### Crystals that contain oxygen: exciton binding energy and refractive index at 589 nm with excitons

The table below lists the exciton binding energy and refractive index at 589 nm with excitons of 15 crystals that contain oxygen, which we calculate with HSE06+BSE in VASP. The calculations start from crystal structures relaxed with r2SCAN. The mean atomic mass is given by the formula and is not a calculated result.

```
crystal            structure  binding energy of the lowest direct exciton (eV)  refractive index at 589 nm, with excitons  mean atomic mass (u)
AlPO4                    I-4                                               1.5                                       1.48                    20
BeO                 wurtzite                                               0.9                                       1.78                    13
Li2O            antifluorite                                               1.0                                       1.81                    10
YPO4                I4_1/amd                                               1.0                                       1.83                    31
SrMoO4                I4_1/a                                               1.8                                       1.98                    41
HfSiO4              I4_1/amd                                               1.0                                       2.02                    45
CaWO4                 I4_1/a                                               1.4                                       2.03                    48
ZrSiO4              I4_1/amd                                               0.9                                       2.04                    31
MgTiZnSnO6                R3                                               0.5                                       2.20                    35
YVO4                  I4_1/a                                               1.3                                       2.21                    34
ZrO2                    Pbcn                                               0.5                                       2.25                    41
TeSeO4                  Ima2                                               0.6                                       2.32                    45
ScTaO4                  C2/c                                               0.5                                       2.32                    48
Hf3TiO8                P-43m                                               0.8                                       2.32                    59
SrTiO3      cubic perovskite                                               0.4                                       2.52                    37
```

The exciton binding energy is largest for SrMoO4, at 1.8 eV, and smallest for SrTiO3, at 0.4 eV. Where the exciton binding energy is larger, the refractive index at 589 nm with excitons is mostly lower.

Compared with BeO, CaWO4 has a larger exciton binding energy, 1.4 eV against 0.9 eV, but a refractive index at 589 nm with excitons that is higher, 2.03 against 1.78. Averaged over the 3 crystals that contain titanium, the exciton binding energy is 0.6 eV, compared with 1.0 eV for the rest.